Here are 21 point defects in crystals that contain platinum, each with its change in volume per atom, distance to the site's neighbours and substitution energy as calculated using PBEsol in the unnamed code.

| crystal | crystal structure | defect | change in volume (%) | mean distance to neighbours (Å) | substitution energy (eV) |
|---|---|---|---|---|---|
| Mg2Pt | I4/mcm | Tl-doped, cell of 24 atoms | 0.728 | 2.8514 | 0.8 |
| FeNi6Pt | Fm-3m | Co-doped, cell of 32 atoms | -0.208 | 2.5042 | 0.4 |
| Pt2Bi3Sb | R-3 | Cd-doped, cell of 24 atoms | 0.270 | 2.8549 | 1.2 |
| TiPt3 | Cu3Au type | Fe-doped, cell of 32 atoms | -0.933 | 2.7005 | 0.6 |
| Pt4Si3Ge | Pm | Ga-doped, cell of 32 atoms | 0.273 | 2.6745 | -0.3 |
| Pt2WMo | Pmm2 | Pb-doped, cell of 32 atoms | 1.554 | 2.8494 | 2.4 |
| Pt2W | Immm | Ta-doped, cell of 27 atoms | 0.484 | 2.7777 | -1.3 |
| Pt2Si3 | P6_3/mmc | As-doped, cell of 40 atoms | 0.700 | 2.6847 | 0.6 |
| Ni3Pt | Cu3Au type | Pd-doped, cell of 32 atoms | 1.226 | 2.5974 | 0.3 |
| AuPt | WC type | Li-doped, cell of 36 atoms | -0.845 | 2.7855 | -1.8 |
| Pt2Bi2O7 | Fd-3m | Ga-doped, cell of 44 atoms | -0.690 | 2.0191 | -3.1 |
| AlPt | P2_13 | Sn-doped, cell of 32 atoms | 2.553 | 2.8128 | 3.5 |
| AlCuPt2 | P4/mmm | Sn-doped, cell of 32 atoms | 1.657 | 2.7516 | 1.5 |
| PdPtSiGe | P2_1/m | Sb-doped, cell of 32 atoms | 1.803 | 2.7619 | 0.8 |
| Al6NiPt3 | P3m1 | Pd-doped, cell of 30 atoms | -0.065 | 2.6832 | 0.5 |
| TiPtSi | Pnma | In-doped, cell of 24 atoms | 2.827 | 2.7090 | 2.5 |
| NbPt2Si3 | Pmc2_1 | As-doped, cell of 24 atoms | 0.781 | 2.6585 | 0.6 |
| Ba2SrPt3Sb3 | R32 | Bi-doped, cell of 36 atoms | 0.418 | 2.7197 | 0.6 |
| SrPt2Si | P6_222 | La-doped, cell of 36 atoms | -0.020 | 3.4960 | -0.6 |
| PtSi | Pnma | As-doped, cell of 32 atoms | 1.044 | 2.6807 | 1.3 |
| AlPt3 | I4/mcm | Au-doped, cell of 32 atoms | 0.522 | 2.7754 | 0.5 |

The change in volume per atom and the substitution energy move together for most of these crystals, a larger change in volume per atom generally coming with a higher substitution energy. One pair that breaks the pattern is Pd-doped Ni3Pt and Cd-doped Pt2Bi3Sb. Although Pd-doped Ni3Pt has a larger change in volume per atom (1.226 %, compared with 0.270 % for Cd-doped Pt2Bi3Sb), its substitution energy is lower (0.3 eV, compared with 1.2 eV). No crystal in the table has a substitution energy above that of Sn-doped AlPt, which comes to 3.5 eV, and none falls below that of Ga-doped Pt2Bi2O7, at -3.1 eV.

All defects considered are neutral. Their energies are given for atoms swapped with the pure elements.